Calculation record: lattice parameter c, density of states near the Fermi level and volume per atom of crystals of space group P6_3/mmc

For 7 crystals of space group P6_3/mmc, the lattice parameter c, density of states near the Fermi level and volume per atom were calculated with vdW-DF-cx, using VASP, and are listed below.

| crystal | c (Å) | DOS within 0.2 eV of the Fermi level (states/eV per atom) | volume per atom (Å³) |
|---|---|---|---|
| Cr2AlC | 12.6077 | 0.8 | 10.853 |
| Ti2GeC | 12.9137 | 0.4 | 13.174 |
| V2AlC | 13.0579 | 0.6 | 11.772 |
| Ti2SnC | 13.6495 | 0.5 | 14.673 |
| Ti2AlC | 13.6551 | 0.3 | 13.725 |
| Zr2AlC | 14.5390 | 0.3 | 17.138 |
| Hf2InC | 14.7088 | 0.3 | 17.294 |

Ordering the crystals by density of states near the Fermi level shows that the lattice parameter c is generally smaller where the density of states near the Fermi level is higher. The tendency does not hold for V2AlC compared with Ti2GeC. Although the density of states near the Fermi level of V2AlC is higher, at 0.6 states/eV per atom against 0.4 states/eV per atom, its lattice parameter c of 13.0579 Å is larger than the 12.9137 Å of Ti2GeC.